## Maximum zone-centre phonon frequency without LO shift and formation energy for a set of crystals that contain titanium

The table below lists maximum zone-centre phonon frequency without LO shift and formation energy for 13 crystals that contain titanium, all calculated at the PBEsol level with the unnamed plane-wave code.

```
crystal     structure  max. phonon at Γ, no LO shift (cm⁻¹)  formation energy (eV/atom)
ZrTiPb2O6        Amm2                                 787.8                       −2.44
TiO2           P2_1/c                                 779.1                       −3.11
Ti2BC          P2_1/m                                 767.7                       −0.82
TiW2CN2          Amm2                                 709.5                       −0.66
Ti2Ta2VC5        R-3m                                 707.7                       −0.76
Ti3SiN2          Amm2                                 687.8                       −1.10
Ti2V2SiGe        P4mm                                 403.2                       −0.68
TiTaAl2Ru4       R-3m                                 324.4                       −0.73
Zr2HfTiSe8      I-42m                                 281.1                       −1.03
Ti2InCu        I4/mmm                                 278.9                       −0.13
TiMo6            C2/m                                 275.1                       −0.09
TiNi4Ge3        Im-3m                                 263.3                       −0.31
TiP2           P6/mmm                                 248.0                       −0.21
```

With some exceptions, the crystals whose formation energy is higher show a lower maximum zone-centre phonon frequency without LO shift. The trend does not hold for TiW2CN2 and Zr2HfTiSe8. Although TiW2CN2 has the higher formation energy (−0.66 eV/atom against −1.03 eV/atom), its maximum zone-centre phonon frequency without LO shift is higher: 709.5 cm⁻¹ against 281.1 cm⁻¹. Among these crystals, ZrTiPb2O6 has the highest maximum zone-centre phonon frequency without LO shift (787.8 cm⁻¹) and TiP2 the lowest (248.0 cm⁻¹). Averaged over the 3 crystals that contain carbon, the maximum zone-centre phonon frequency without LO shift is 728.3 cm⁻¹, compared with 432.9 cm⁻¹ for all others.